## Point defects in crystals that contain silicon: defect formation energy, outward shift of the neighbours and maximum shift of a host atom

For this exercise we computed the defect formation energy, outward shift of the neighbours and maximum shift of a host atom of 6 point defects in crystals that contain silicon with PET-OMAD-S, using UPET 0.3.1, and collected the results in the following table.

```
crystal     crystal structure                                              defect  defect formation energy (eV)  mean outward shift of neighbours (Å)  max. shift of a host atom (Å)
MoSiGe                   I4mm                 Mo-on-Ge antisite, cell of 27 atoms                           2.0                                  0.00                           0.03
Ti2NiPtSi2             Pmn2_1  Pt-on-Ti antisite (11-fold site), cell of 24 atoms                           1.5                                  0.00                           0.06
CaMgSi2Ge2                R3m   Ge-on-Si antisite (site 1 of 2), cell of 24 atoms                          -0.1                                  0.01                           0.08
SiSn                     Imm2   Si-on-Sn antisite (site 2 of 3), cell of 30 atoms                           0.2                                 -0.19                           0.21
HfTaSi2                  R-3m                        Ta vacancy, cell of 27 atoms                           1.5                                 -0.36                           0.37
Si7Ge                   P-43m                        Ge vacancy, cell of 31 atoms                           3.4                                 -0.40                           0.40
```

- As a rule, though not without exceptions, the crystals whose outward shift of the neighbours is larger are those whose maximum shift of a host atom is smaller.
- Contrary to this tendency, the Ge-on-Si antisite in CaMgSi2Ge2 has a larger outward shift of the neighbours than the Mo-on-Ge antisite in MoSiGe (0.01 Å against 0.00 Å), while its maximum shift of a host atom is larger (0.08 Å against 0.03 Å).
- As for the maximum shift of a host atom, the two ends of the range are marked by the Ge vacancy in Si7Ge with 0.40 Å and by the Mo-on-Ge antisite in MoSiGe with 0.03 Å.

The defect energies are for neutral defects, with atoms exchanged with the pure elements.